Electron affinity and minimum direct gap for a set of films that contain zinc

The table lists the electron affinity and minimum direct gap of 6 films that contain zinc, all calculated with HSEsol in the unnamed plane-wave code. The crystal structures had been relaxed with HSE06 before these calculations.

```json
[
  {"crystal": "ZnGeO3(001)", "crystal structure": "Pnma", "film": "10.0 Å", "electron affinity (eV)": 5.037, "minimum direct gap (eV)": 3.2},
  {"crystal": "Zn2GeSnAs4(100)", "crystal structure": "I-4", "film": "11.5 Å", "electron affinity (eV)": 4.546, "minimum direct gap (eV)": 1.0},
  {"crystal": "MgZn2Hg2Te5(100)", "crystal structure": "I-4m2", "film": "6.7 Å", "electron affinity (eV)": 3.809, "minimum direct gap (eV)": 1.7},
  {"crystal": "Zn4CdTeSe4(100)", "crystal structure": "Imm2", "film": "8.2 Å", "electron affinity (eV)": 3.652, "minimum direct gap (eV)": 2.4},
  {"crystal": "Zn4CdTe4Se(100)", "crystal structure": "Imm2", "film": "8.6 Å", "electron affinity (eV)": 3.424, "minimum direct gap (eV)": 2.5},
  {"crystal": "MgZn2N2(10-11)", "crystal structure": "P-3m1", "film": "12.8 Å", "electron affinity (eV)": 3.044, "minimum direct gap (eV)": 1.3}
]
```

The calculated minimum direct gap was largest for ZnGeO3(001) (3.2 eV) and smallest for Zn2GeSnAs4(100) (1.0 eV). The electron affinity and the minimum direct gap appeared unrelated across the table.